**Band gaps of crystals that contain cadmium**

Here we look at 11 crystals that contain cadmium. Their band gaps were calculated in GPAW 26.7.0 with HSE06@PBE, and the table below shows the results. The crystal structures used here had been relaxed beforehand with PBE. Keep in mind that the mean atomic mass needs no calculation at all: the formula alone determines it.

```
crystal       structure  mean atomic mass (u)  band gap (eV)
Mg3CdO4            P3m1                  31.2           2.58
Ca2ZnCdO4            Pm                  40.2           2.88
Mg2ZnCdS4          P4mm                  44.3           1.47
CdZnS2            I-42d                  60.5           2.40
MgCd2PbO4          Amm2                  65.0           1.75
Zn3CdTeSeS2        Pmm2                  72.4           1.65
Cs2Cd2Br3Cl3      P-6m2                  83.7           4.26
ZnCd4Se5            R3m                  91.0           1.29
Cd2TeSe           P-4m2                 107.8           1.08
ZnCdHgTe3            Cm                 126.9           0.87
CdHg5Se6             C2                 132.4           1.36
```

The band gap ranges from 0.87 eV for ZnCdHgTe3 up to 4.26 eV for Cs2Cd2Br3Cl3. If you plot the mean atomic mass against the band gap, most points follow a falling trend, so a larger band gap usually means a lower mean atomic mass. Not every pair follows the trend. Compare Cs2Cd2Br3Cl3 and Mg2ZnCdS4: the band gap is 4.26 eV for Cs2Cd2Br3Cl3 and 1.47 eV for Mg2ZnCdS4, while the mean atomic mass is 83.7 u and 44.3 u, so here the mean atomic mass is higher for the crystal whose band gap is larger. A mean band gap of 1.20 eV is found for the 3 crystals that contain tellurium, against 2.25 eV for all the others.